This entry collects the surface energy and net spin moment per atom of 8 films with (001) faces that contain nickel. The values are results of PBEsol calculations performed with GPAW.

| crystal | crystal structure | film | surface energy (J/m²) | net moment per atom (μB) |
|---|---|---|---|---|
| MnFe2Ni3(001) | P2/m | 18.2 Å | 2.545 | 1.534 |
| NiCu(001) | C2/m | 11.5 Å | 2.393 | 0.108 |
| Ni(001) | fcc | 15.6 Å | 2.665 | 0.661 |
| Fe3Ni2(001) | Immm | 6.6 Å | 2.576 | 1.889 |
| Co4Ni(001) | Immm | 12.2 Å | 2.984 | 1.464 |
| CoNi(001) | Pmmn | 4.3 Å | 3.488 | 1.323 |
| Fe2Ni(001) | Cmcm | 8.5 Å | 2.722 | 2.005 |
| Ni4Pd(001) | C2/m | 10.6 Å | 2.800 | 0.621 |

Within this set of crystals, the surface energy shows no evident dependence on the net spin moment per atom. At the upper end of the range in surface energy stands CoNi(001), with 3.488 J/m². At the lower end stands NiCu(001), with 2.393 J/m².